Formation energy and mean nearest-neighbour distance in a set of crystals that contain selenium

Calculations with PET-OMAD-S in UPET provide the formation energy and mean nearest-neighbour distance of 13 crystals that contain selenium, which are given in the table below. The mean atomic mass follows from the formula and is therefore not a calculated result.

| crystal | formation energy (eV/atom) | mean nearest-neighbour distance (Å) | mean atomic mass (u) |
|---|---|---|---|
| LiAsSe2 (P4/mmm) | -0.475 | 2.62 | 60.0 |
| CdCu2SiSe4 (I-4) | -0.349 | 2.38 | 72.9 |
| Na2LiGa3Se3S3 (P31m) | -0.798 | 2.58 | 49.6 |
| PdTeSe (P3m1) | -0.335 | 2.60 | 104.3 |
| Si2Se3S (Fmm2) | 0.108 | 2.44 | 54.2 |
| HgSnSe2 (P-4m2) | -0.145 | 2.73 | 119.3 |
| Sn3TeSe2 (P-3m1) | -0.391 | 3.01 | 106.9 |
| ZnHgSe2 (P3m1) | -0.407 | 2.50 | 106.0 |
| GeSb2Te3Se (Imm2) | -0.049 | 2.77 | 111.1 |
| Pb2SeS (P4/nmm) | -0.533 | 2.95 | 131.4 |
| Li3V3SeS5 (Cm) | -1.150 | 2.36 | 34.4 |
| LiIn5Se8 (F-43m) | -0.589 | 2.61 | 86.6 |
| TiSn3TeSe3S4 (Cm) | -0.540 | 2.56 | 74.7 |

The mean nearest-neighbour distance is largest for Sn3TeSe2, at 3.01 Å, and smallest for Li3V3SeS5, at 2.36 Å. On the whole, the crystals with the higher mean atomic mass are also those with the larger mean nearest-neighbour distance. Compare ZnHgSe2 with LiAsSe2. The mean atomic mass is higher for ZnHgSe2 (106.0 u, against 60.0 u), while the mean nearest-neighbour distance of ZnHgSe2 is smaller (2.50 Å, against 2.62 Å).

These calculations do not determine whether every crystal listed can be made. Several exist only on paper.